## The density and formation energy of crystals that contain arsenic

The table below gives the density and formation energy of 16 crystals that contain arsenic, calculated with PBEsol in VASP. The mean atomic mass is not a calculated result but follows from the formula.

```json
[
  {"crystal": "SnPbAs2", "structure": "I-42d", "density (g/cm³)": 7.0, "formation energy (eV/atom)": 0.12, "mean atomic mass (u)": 118.94},
  {"crystal": "GaIn3As2N2", "structure": "Pmm2", "density (g/cm³)": 6.2, "formation energy (eV/atom)": 0.04, "mean atomic mass (u)": 74.01},
  {"crystal": "CdSnAs2", "structure": "I-42d", "density (g/cm³)": 5.6, "formation energy (eV/atom)": -0.09, "mean atomic mass (u)": 95.24},
  {"crystal": "Al5B2Sb2As5", "structure": "R3m", "density (g/cm³)": 4.3, "formation energy (eV/atom)": -0.15, "mean atomic mass (u)": 55.33},
  {"crystal": "AlIn4Sb2As3", "structure": "C2", "density (g/cm³)": 5.4, "formation energy (eV/atom)": -0.16, "mean atomic mass (u)": 95.45},
  {"crystal": "AlIn4AsP4", "structure": "Imm2", "density (g/cm³)": 4.6, "formation energy (eV/atom)": -0.25, "mean atomic mass (u)": 68.51},
  {"crystal": "Ga6SbAs5", "structure": "Cm", "density (g/cm³)": 5.4, "formation energy (eV/atom)": -0.26, "mean atomic mass (u)": 76.23},
  {"crystal": "VMnAs2Br2", "structure": "Pm", "density (g/cm³)": 5.7, "formation energy (eV/atom)": -0.31, "mean atomic mass (u)": 69.26},
  {"crystal": "Al6SbAs5", "structure": "Cm", "density (g/cm³)": 3.8, "formation energy (eV/atom)": -0.36, "mean atomic mass (u)": 54.86},
  {"crystal": "LuCdCuAs2", "structure": "P3m1", "density (g/cm³)": 7.9, "formation energy (eV/atom)": -0.55, "mean atomic mass (u)": 100.15},
  {"crystal": "Ca2Sc2As2C", "structure": "P-6m2", "density (g/cm³)": 3.5, "formation energy (eV/atom)": -0.57, "mean atomic mass (u)": 47.42},
  {"crystal": "CaZnAsBr", "structure": "R3m", "density (g/cm³)": 3.3, "formation energy (eV/atom)": -0.59, "mean atomic mass (u)": 65.07},
  {"crystal": "Ti2AlPt2As", "structure": "Pmn2_1", "density (g/cm³)": 10.6, "formation energy (eV/atom)": -0.83, "mean atomic mass (u)": 97.97},
  {"crystal": "Sr3SbAs", "structure": "Pm-3m", "density (g/cm³)": 4.0, "formation energy (eV/atom)": -0.86, "mean atomic mass (u)": 91.91},
  {"crystal": "GdYAs2", "structure": "R-3m", "density (g/cm³)": 6.8, "formation energy (eV/atom)": -1.57, "mean atomic mass (u)": 99.00},
  {"crystal": "Ca4AsPO", "structure": "P4/mmm", "density (g/cm³)": 3.1, "formation energy (eV/atom)": -1.74, "mean atomic mass (u)": 40.32}
]
```

The highest density in the table belongs to Ti2AlPt2As, at 10.6 g/cm³, and the lowest to Ca4AsPO, at 3.1 g/cm³. Crystals with a higher density tend to have a higher mean atomic mass as well. Compare GaIn3As2N2 with AlIn4Sb2As3: the density is 6.2 g/cm³ for GaIn3As2N2 and 5.4 g/cm³ for AlIn4Sb2As3, so higher for GaIn3As2N2, whereas the mean atomic mass of GaIn3As2N2, 74.01 u, is lower than that of AlIn4Sb2As3, 95.45 u. The atoms of AlIn4Sb2As3 are heavier than those of GaIn3As2N2, yet AlIn4Sb2As3 is less dense. The explanation is the volume per atom, 29.497 Å³ for AlIn4Sb2As3 against 19.867 Å³ for GaIn3As2N2, since density is the mean atomic mass divided by that volume. Averaged over the 3 crystals that contain calcium, the density is 3.3 g/cm³. For the others the mean is 5.9 g/cm³.